Computed defect formation energy and maximum gap near the Fermi level of copper interstitials

The values below were calculated, not measured. They cover defect formation energy and maximum gap near the Fermi level for 8 copper interstitials and were obtained with LDA in VASP 6.6.1.

```
crystal     crystal structure                             defect  defect formation energy (eV)  max. gap near the Fermi level (eV)
Tl4GeSnF12              P-3m1  Cu interstitial, cell of 37 atoms                           3.2                               1.978
Ge3N4                  P6_3/m  Cu interstitial, cell of 29 atoms                           3.2                               1.692
SnF2               P2_12_12_1  Cu interstitial, cell of 25 atoms                           2.5                               1.062
K2Se             antifluorite  Cu interstitial, cell of 25 atoms                           2.6                               1.754
Sr2CaF6                 P-3m1  Cu interstitial, cell of 37 atoms                           5.0                               1.782
Mg2TiGeO6                  R3  Cu interstitial, cell of 41 atoms                           4.1                               1.229
Ga2AsP                  P-4m2  Cu interstitial, cell of 33 atoms                           2.1                               0.659
BP                   wurtzite  Cu interstitial, cell of 37 atoms                           4.6                               0.387
```

Of the crystals listed, the Cu interstitial in Sr2CaF6 had the highest defect formation energy, 5.0 eV, and the Cu interstitial in Ga2AsP the lowest defect formation energy, 2.1 eV. Across these crystals, the maximum gap near the Fermi level showed no clear dependence on the defect formation energy. Defect energies are for neutral defects, with atoms taken from or given to the pure elements.